## Crystals of space group I-4: minimum direct gaps

The table below lists the minimum direct gaps of 15 crystals of space group I-4, calculated with HSE06 in VASP 6.6.1. All structures used here had first been relaxed with r2SCAN. The mean atomic mass follows from the formula, so it is not a calculated result.

| crystal | mean atomic mass (u) | minimum direct gap (eV) |
|---|---|---|
| AlPO4 | 20 | 7.7 |
| Hf2SiGeO8 | 49 | 6.6 |
| LuYV2O8 | 41 | 4.3 |
| YScV2O8 | 30 | 4.1 |
| AlPS4 | 31 | 3.8 |
| LiGaSiSe4 | 60 | 3.8 |
| BeAg2GeS4 | 53 | 2.7 |
| AlPSe4 | 62 | 2.7 |
| Mg2GeSnP4 | 45 | 2.3 |
| BeCd4Se5 | 85 | 2.0 |
| ZnIn2Se4 | 87 | 1.9 |
| HfCuAgHgS4 | 85 | 1.9 |
| Zn2SiGeAs4 | 66 | 1.5 |
| AlIn2AsN4 | 48 | 1.2 |
| ZnBeSn2As4 | 76 | 1.2 |

- In general, the mean atomic mass tends to be lower where the minimum direct gap is larger, though not in every case.
- For BeCd4Se5 (minimum direct gap 2.0 eV, mean atomic mass 85 u) and AlIn2AsN4 (minimum direct gap 1.2 eV, mean atomic mass 48 u), the tendency fails: the larger minimum direct gap belongs to BeCd4Se5, yet its mean atomic mass is higher.
- For AlPO4 7.7 eV, AlPS4 3.8 eV, AlPSe4 2.7 eV, where a single element moves down its group, the minimum direct gap falls from each crystal to the next.